# Results for films with (100) faces: surface energy, ionisation energy, mean nearest-neighbour distance and band gap

We calculated surface energy, ionisation energy, mean nearest-neighbour distance and band gap for 14 films with (100) faces with r2SCAN in the unnamed code, and the results are collected in the table below.

| crystal | crystal structure | film | surface energy (J/m²) | ionisation energy (eV) | mean nearest-neighbour distance (Å) | band gap (eV) |
|---|---|---|---|---|---|---|
| Ag2SnSeS2(100) | Cmc2_1 | 12.2 Å | 0.19 | 5.588 | 2.44 | 1.2 |
| Ag2HgSiTe4(100) | I-42m | 6.3 Å | 0.33 | 5.358 | 2.57 | 1.2 |
| SrS3(100) | Aea2 | 16.9 Å | 0.33 | 4.612 | 2.30 | 1.4 |
| GaIn4Bi3As2(100) | I-4m2 | 9.2 Å | 0.35 | 4.235 | 2.73 | 0.2 |
| ZrTiO4(100) | Pmn2_1 | 3.9 Å | 0.49 | 7.896 | 1.84 | 4.7 |
| Mg2ZnCd2S5(100) | Imm2 | 6.0 Å | 0.59 | 6.116 | 2.39 | 2.5 |
| Ba2MgAs2(100) | Cmc2_1 | 4.5 Å | 0.60 | 2.512 | 2.80 | 1.3 |
| La2SbTe3(100) | P4/nmm | 8.8 Å | 0.61 | 4.758 | 3.12 | 0.4 |
| Ta2O5(100) | Cmmm | 7.7 Å | 0.75 | 6.755 | 1.89 | 3.1 |
| BeAg2SnS4(100) | I-4 | 14.1 Å | 0.78 | 5.627 | 2.23 | 1.7 |
| GaAlAs2(100) | Pmn2_1 | 6.1 Å | 0.84 | 5.473 | 2.44 | 0.6 |
| CaLi2SiO4(100) | I-42m | 10.0 Å | 1.15 | 7.103 | 1.79 | 4.4 |
| Sr2TiO4(100) | I4/mmm | 5.8 Å | 1.23 | 3.972 | 2.09 | 2.3 |
| SiGeO4(100) | C2/m | 4.4 Å | 1.99 | 6.685 | 1.76 | 0.5 |

Of all the crystals listed, ZrTiO4(100) has the highest ionisation energy (7.896 eV) and Ba2MgAs2(100) the lowest (2.512 eV). Sorting by ionisation energy mostly sorts by mean nearest-neighbour distance in reverse: crystals with a higher ionisation energy generally show a smaller mean nearest-neighbour distance. The trend breaks for Ag2SnSeS2(100) and Sr2TiO4(100). With 5.588 eV against 3.972 eV, the ionisation energy of Ag2SnSeS2(100) is higher, while its mean nearest-neighbour distance of 2.44 Å is larger than the 2.09 Å of Sr2TiO4(100). Taking the 3 crystals that contain arsenic as one group, their mean ionisation energy is 4.073 eV, while the rest of the table averages 5.861 eV.